Calculated density of states near the Fermi level and defect formation energy of point defects in crystals that contain yttrium

For each of 15 point defects in crystals that contain yttrium, the density of states near the Fermi level and defect formation energy given in the table were obtained from PBEsol calculations carried out with VASP 6.6.1.

```
crystal     crystal structure                                              defect  DOS within 0.4 eV of the Fermi level (states/eV per atom)  defect formation energy (eV)
NaYAsBr                P4/mmm                        Br vacancy, cell of 31 atoms                                                      0.135                          3.87
LaYSi                  I4/mmm                         Y vacancy, cell of 29 atoms                                                      0.990                          0.44
YAl8Fe4                I4/mmm  Fe-on-Al antisite (14-fold site), cell of 26 atoms                                                      0.640                          0.95
YNbMo4                  F-43m                  Y-on-Nb antisite, cell of 24 atoms                                                      0.722                          0.28
YSe                 rock salt                    Y interstitial, cell of 33 atoms                                                      0.501                          9.41
Y2Sc3N5                  R-3m                         Y vacancy, cell of 39 atoms                                                      0.274                          8.81
YNbSi4                   Amm2                        Nb vacancy, cell of 29 atoms                                                      0.321                          2.84
YRh2              cubic Laves                  Rh-on-Y antisite, cell of 24 atoms                                                      0.892                          0.61
Y3Au2                  P4/mbm                    H interstitial, cell of 31 atoms                                                      1.023                         -0.92
YCuAs2                 P4/nmm                         Y vacancy, cell of 31 atoms                                                      0.353                          4.97
YCu2                     Imma                        Cu vacancy, cell of 23 atoms                                                      0.641                          0.67
YSb                 rock salt                   Sb interstitial, cell of 33 atoms                                                      0.318                          6.21
Y3Hf3CoHg2               Amm2                  Y-on-Hg antisite, cell of 27 atoms                                                      1.117                          1.35
YB2C2                  P4/mbm                         B vacancy, cell of 39 atoms                                                      0.154                          3.07
LiYCu4                  F-43m                         Y vacancy, cell of 23 atoms                                                      0.500                          2.78
```

For most pairs of crystals in the table, the one with the higher defect formation energy has the lower density of states near the Fermi level. The Y interstitial in YSe and the B vacancy in YB2C2 go against this tendency. The Y interstitial in YSe has the higher defect formation energy of the two (9.41 eV against 3.07 eV). Yet its density of states near the Fermi level is higher: 0.501 states/eV per atom against 0.154 states/eV per atom. Of all entries, the Y-on-Hg antisite in Y3Hf3CoHg2 has the highest density of states near the Fermi level and the Br vacancy in NaYAsBr the lowest density of states near the Fermi level, at 1.117 states/eV per atom and 0.135 states/eV per atom respectively.